Here are 8 point defects in crystals that contain oxygen. For each I give the gap between filled and empty levels, maximum atomic spin moment, change in volume per atom and distance to the site's neighbours as I calculated them at the r2SCAN level with VASP.

| crystal | crystal structure | defect | gap between filled and empty levels (eV) | max. spin moment of an atom (μB) | change in volume (%) | mean distance to neighbours (Å) |
|---|---|---|---|---|---|---|
| Ti2GaCuO6 | R3 | Pd-doped, cell of 40 atoms | 0.0 | 0.84 | 1.29 | 2.196 |
| ZrO2 | P4_2/nmc | Nb-doped, cell of 24 atoms | 0.3 | 0.76 | -0.73 | 2.005 |
| MgZnO2 | P-6m2 | 12.5% N | 0.3 | 0.38 | 0.52 | 2.060 |
| AlHO2 | Pa-3 | P-doped, cell of 32 atoms | 1.5 | 0.37 | 13.64 | 1.758 |
| Ge3SnO8 | Cmmm | P-doped, cell of 24 atoms | 0.0 | 0.21 | 7.73 | 2.103 |
| Sr3GeO5 | P-43m | Bi-doped, cell of 36 atoms | 0.7 | 0.17 | 3.88 | 2.091 |
| SiO2 | I-42d | Bi-doped, cell of 48 atoms | 0.8 | 0.17 | 2.97 | 2.102 |
| KNO3 | R3m | Sr-doped, cell of 35 atoms | 0.0 | 0.12 | -1.66 | 2.657 |

As far as I can see, distance to the site's neighbours tends to drop as gap between filled and empty levels rises in this set. Compare Bi-doped SiO2 with Nb-doped ZrO2. The gap between filled and empty levels of Bi-doped SiO2 is 0.8 eV, that of Nb-doped ZrO2 0.3 eV, but the distance to the site's neighbours of Bi-doped SiO2, 2.102 Å, is larger than that of Nb-doped ZrO2, 2.005 Å.